**Crystals of four elements: net spin moments per atom**

For 7 crystals of four elements, the table gives the net spin moments per atom obtained from RPBE calculations in PySCF 2.15.1. Relaxation of the crystal structures had been done beforehand with PBE. Unlike the other columns, the mean atomic mass comes from the formula rather than from the calculations.

\begin{tabular}{lrr}
\hline
crystal & mean atomic mass (u) & net moment per atom (μB) \\
\hline
BaCaRu2O6 (Fm-3m) & 47.6 & 0.332 \\
VFeCoGe (F-43m) & 59.6 & 0.490 \\
VFeIrGe (F-43m) & 92.9 & 0.486 \\
EuCd2SbAs (P3m1) & 114.7 & 1.397 \\
EuCd2SbAs (P-3m1) & 114.7 & 1.397 \\
YbMnReSb2 (P3m1) & 131.5 & 0.499 \\
LaGdPt2Bi2 (P-4m2) & 184.0 & 1.170 \\
\hline
\end{tabular}

Crystals with a higher mean atomic mass mostly have a larger net spin moment per atom as well. Compare YbMnReSb2 and EuCd2SbAs (P3m1). Although the mean atomic mass of YbMnReSb2 is higher (131.5 u against 114.7 u), its net spin moment per atom (0.499 μB) is smaller than the 1.397 μB of EuCd2SbAs (P3m1). On average, the net spin moment per atom is 1.098 μB for the 3 crystals that contain antimony and 0.619 μB for the rest.